## Crystals of space group P1 and their minimum direct gap, density and mean nearest-neighbour distance

For 11 crystals of space group P1, minimum direct gap, density and mean nearest-neighbour distance were calculated with VASP 6.6.1 at the PBEsol level, and the results are collected below. The column of mean atomic masses follows from each formula and needs no calculation.

```
crystal,minimum direct gap (eV),density (g/cm³),mean atomic mass (u),mean nearest-neighbour distance (Å)
ZrHf2TiO8,2.95,7.83,52,2.006
Mg4Hf2SiGeN8,2.90,5.51,42,1.924
La2YScBe4O10,4.25,5.26,34,1.753
ZrTi3O8,2.57,4.94,30,1.920
Si3GeAs4SeO,0.66,3.97,55,2.143
K2Li8NbSbO10,3.62,3.55,23,1.990
Na6AsPSe4S4,0.98,3.16,43,2.448
ZrTi2Si3O12,4.15,2.61,26,1.683
Mg3ZnSi4P8,1.53,2.55,31,2.299
Li4SiGeS6,2.70,2.27,27,2.219
TiO2,3.65,1.79,27,1.811
```

In general, the mean nearest-neighbour distance is smaller where the minimum direct gap is larger, with some exceptions. The trend does not hold for ZrHf2TiO8 and ZrTi3O8. Although ZrHf2TiO8 has the larger minimum direct gap (2.95 eV against 2.57 eV), its mean nearest-neighbour distance is larger: 2.006 Å against 1.920 Å. Another exception concerns Mg3ZnSi4P8 and Si3GeAs4SeO. With 1.53 eV against 0.66 eV, Mg3ZnSi4P8 has the larger minimum direct gap of the two, but its mean nearest-neighbour distance (2.299 Å) is larger than that of Si3GeAs4SeO (2.143 Å). The 7 crystals that contain oxygen have a mean minimum direct gap of 3.12 eV, and the others one of 2.03 eV.